Each of the 15 antimony-doped crystals below was calculated with PBE+D3(BJ) in VASP 6.6.1, and the table gives the resulting distance to the site's neighbours, density of states near the Fermi level and substitution energy.

```
crystal     crystal structure                      defect  mean distance to neighbours (Å)  DOS within 0.4 eV of the Fermi level (states/eV per atom)  substitution energy (eV)
NbWMo2S8                 P3m1  Sb-doped, cell of 36 atoms                             2.59                                                       0.27                       4.9
TaNbW2S8                 Pmm2  Sb-doped, cell of 24 atoms                             2.59                                                       0.36                       4.1
TiSnTe2S2                P3m1  Sb-doped, cell of 24 atoms                             2.61                                                       0.52                       0.4
TiNbMo2S8                P3m1  Sb-doped, cell of 36 atoms                             2.61                                                       0.41                       4.6
Pt2SnSe6                P-3m1  Sb-doped, cell of 36 atoms                             2.64                                                       0.25                       0.2
Pt3Te2Se3S               P3m1  Sb-doped, cell of 36 atoms                             2.65                                                       0.33                       0.1
PtTeSe                   P3m1  Sb-doped, cell of 27 atoms                             2.66                                                       0.31                      -0.1
As4P                       Cm  Sb-doped, cell of 30 atoms                             2.68                                                       0.15                       0.2
AuSe                     C2/m  Sb-doped, cell of 36 atoms                             2.68                                                       0.24                       0.2
Sn2Te2SeS                P3m1  Sb-doped, cell of 24 atoms                             2.69                                                       0.47                       0.3
HfTiSe4                 P-3m1  Sb-doped, cell of 24 atoms                             2.71                                                       0.24                       3.0
MoSnSe2S2                P3m1  Sb-doped, cell of 24 atoms                             2.77                                                       0.23                       0.4
Hf2NbTe4S2               P3m1  Sb-doped, cell of 36 atoms                             2.83                                                       0.47                       2.6
Ta2PdS6                  C2/m  Sb-doped, cell of 27 atoms                             2.94                                                       0.26                       2.0
NbWTe2Se2               P-6m2  Sb-doped, cell of 24 atoms                             2.96                                                       0.62                       2.7
```

Knowing the substitution energy of a crystal in this set says little about its distance to the site's neighbours.

For these energies, the defects are taken as neutral and the atoms are exchanged with the pure elements.